## Computed lattice parameter a and maximum zone-centre phonon frequency without LO shift across crystals of space group P4mm that contain carbon

Calculations with SevenNet-l3i5 in SevenNet give the lattice parameter a and maximum zone-centre phonon frequency without LO shift shown here. The set holds 11 crystals of space group P4mm that contain carbon. One column is different. The mean atomic mass comes from the formula, not from the calculations.

```
crystal      a (Å)  max. phonon at Γ, no LO shift (cm⁻¹)  mean atomic mass (u)
Na2Mg2CS      4.05                                 476.7                    23
Ti3SiCN3      3.01                                 764.2                    28
SmB5C         4.14                                1328.1                    31
Ti3VCN3       3.00                                 671.4                    31
Ti3NbCN3      3.06                                 681.0                    36
HfTi3CN3      3.08                                 627.0                    47
Zn2Fe3Co3C2   3.75                                 723.9                    50
Nb2Cr2CN      3.09                                 669.9                    53
Zr3Ti3In2C2   4.44                                 567.0                    67
Hf5Nb3C8      3.25                                 658.5                    79
Mn3In2Re3C2   4.06                                 962.1                    98
```

Knowing the maximum zone-centre phonon frequency without LO shift of a crystal here does not help predict its lattice parameter a. Maximum zone-centre phonon frequency without LO shift spans from 476.7 cm⁻¹ for Na2Mg2CS to 1328.1 cm⁻¹ for SmB5C. So SmB5C has the highest maximum zone-centre phonon frequency without LO shift and Na2Mg2CS the lowest maximum zone-centre phonon frequency without LO shift.